The table lists mean nearest-neighbour distance and electron affinity for 8 sheets that contain sulfur. I calculated every value with optB88-vdW, running SIESTA.

| crystal | form | mean nearest-neighbour distance (Å) | electron affinity (eV) |
|---|---|---|---|
| GaS | turned 180°, S over a hollow | 2.38 | 4.120 |
| ZrHfS4 | 2 layers | 2.56 | 5.400 |
| SnS2 | single layer | 2.63 | 5.630 |
| AlS | single layer | 2.35 | 4.041 |
| Pt2SnS6 | 2 layers | 2.45 | 4.965 |
| HfS2 | single layer | 2.56 | 5.333 |
| InS | single layer | 2.58 | 4.914 |
| Al2SeS | single layer | 2.42 | 4.023 |

Of all the crystals here, SnS2 has the largest mean nearest-neighbour distance (2.63 Å) and AlS the smallest (2.35 Å). On the whole, the electron affinity rises with the mean nearest-neighbour distance in this table. InS doesn't follow this. Its mean nearest-neighbour distance is larger than that of ZrHfS4 (2.58 Å against 2.56 Å), yet its electron affinity, 4.914 eV, is smaller than the 5.400 eV of ZrHfS4.